Crystals that contain silicon: computed volume per atom and density of states near the Fermi level

The table below lists the volume per atom and density of states near the Fermi level of 14 crystals that contain silicon, all calculated with PBE in SIESTA.

| crystal | structure | volume per atom (Å³) | DOS within 0.2 eV of the Fermi level (states/eV per atom) |
|---|---|---|---|
| Al2Si | CdI2 type | 15.651 | 0.4 |
| FeNi3Si4 | R3 | 11.330 | 0.4 |
| LaRh2Si2 | I4/mmm | 17.832 | 0.6 |
| YRe2SiC | Cmcm | 15.762 | 0.4 |
| Si2Bi2O | I4/mmm | 31.187 | 0.4 |
| Pd2Ru2Si3Ge | Pm | 14.700 | 0.3 |
| LaCu2Si2 | I4/mmm | 17.246 | 0.3 |
| CoPtSi4 | R-3m | 14.660 | 0.2 |
| CoIrSi4 | R-3m | 14.351 | 0.4 |
| Si7C | Pm | 17.760 | 0.1 |
| TaSi2 | I4/mmm | 14.773 | 0.3 |
| Mo3SiC4 | P-43m | 12.428 | 0.7 |
| SiC | Pm | 10.636 | 0.2 |
| MnCoRuSi | F-43m | 12.219 | 0.5 |

Of all the entries, Si2Bi2O reaches the largest volume per atom and SiC the smallest volume per atom, at 31.187 Å³ and 10.636 Å³ respectively. Within this set, the density of states near the Fermi level and the volume per atom do not follow each other in any clear way.